### Worked example with crystals of space group R3c: transverse speed of sound, minimum optical phonon frequency and bulk modulus

Below you will find 8 crystals of space group R3c. Their transverse speed of sound, minimum optical phonon frequency and bulk modulus were calculated with MACE-MPA-0, and MACE was the program used.

```
crystal  transverse speed of sound (km/s)  min. optical phonon at Γ (cm⁻¹)  bulk modulus (GPa)
AlBiSe3                             1.461                             39.6                  45
AlInSe3                             1.986                             54.2                  61
ZrCdO3                              3.096                             82.5                 159
RuBiO3                              1.976                             89.6                 123
CuSnO3                              2.379                            108.6                 167
LiBiO3                              2.636                            114.4                  80
GaInO3                              3.257                            127.3                 162
CrGaO3                              3.939                            168.1                 205
```

One trend stands out: when the transverse speed of sound is higher, the minimum optical phonon frequency is in most cases higher too. Exceptions do occur, such as ZrCdO3 compared with CuSnO3. With 3.096 km/s against 2.379 km/s, ZrCdO3 has the higher transverse speed of sound, but its minimum optical phonon frequency (82.5 cm⁻¹) is lower than that of CuSnO3 (108.6 cm⁻¹). Among these crystals, CrGaO3 has the highest minimum optical phonon frequency (168.1 cm⁻¹). The lowest value, 39.6 cm⁻¹, is found for AlBiSe3.